**Point defects in crystals that contain mercury: outward shift of the neighbours and maximum shift of a host atom**

We calculated the outward shift of the neighbours and maximum shift of a host atom of 11 point defects in crystals that contain mercury with Stillinger-Weber, using LAMMPS 22 Jul 2025. The results are summarized in the table.

| crystal | crystal structure | defect | mean outward shift of neighbours (Å) | max. shift of a host atom (Å) |
|---|---|---|---|---|
| ZnHg2SeS2 | P3m1 | Hg-on-Zn antisite, cell of 24 atoms | 0.119 | 0.125 |
| HgCdTe2 | P3m1 | Hg-on-Cd antisite, cell of 36 atoms | −0.005 | 0.006 |
| ZnHgSeS | P3m1 | Zn-on-Hg antisite (site 4 of 4), cell of 48 atoms | −0.133 | 0.146 |
| Cd4Hg2Se3S3 | P3m1 | Hg-on-Cd antisite (site 2 of 4), cell of 36 atoms | 0.010 | 0.022 |
| Zn2CdHg3Te6 | P3m1 | Hg vacancy (site 1 of 3), cell of 35 atoms | −0.566 | 0.581 |
| Zn4CdHgTe6 | P3m1 | Hg-on-Te antisite (site 1 of 6), cell of 36 atoms | −0.022 | 0.044 |
| Hg6Te3Se2S | P3m1 | S-on-Se antisite (site 2 of 2), cell of 36 atoms | −0.078 | 0.080 |
| Cd4HgS5 | R3m | Hg-on-Cd antisite (site 4 of 4), cell of 30 atoms | 0.007 | 0.008 |
| Cd5HgTeSe5 | P3m1 | Cd vacancy (site 1 of 5), cell of 35 atoms | −0.325 | 0.447 |
| Zn5HgTe6 | P3m1 | Zn-on-Te antisite (site 3 of 6), cell of 36 atoms | −0.071 | 0.087 |
| ZnHg2Te3 | Cm | Zn vacancy (site 1 of 2), cell of 23 atoms | −0.433 | 0.509 |

On the whole, the maximum shift of a host atom and the outward shift of the neighbours move in opposite directions: a larger maximum shift of a host atom mostly goes with a smaller outward shift of the neighbours. One exception is the Hg-on-Zn antisite in ZnHg2SeS2. Its maximum shift of a host atom of 0.125 Å is larger than the 0.006 Å of the Hg-on-Cd antisite in HgCdTe2, but its outward shift of the neighbours, 0.119 Å, is larger than that of the Hg-on-Cd antisite in HgCdTe2, −0.005 Å. At 0.119 Å, the outward shift of the neighbours of the Hg-on-Zn antisite in ZnHg2SeS2 is the largest in the set. At the other end is the Hg vacancy in Zn2CdHg3Te6, with −0.566 Å.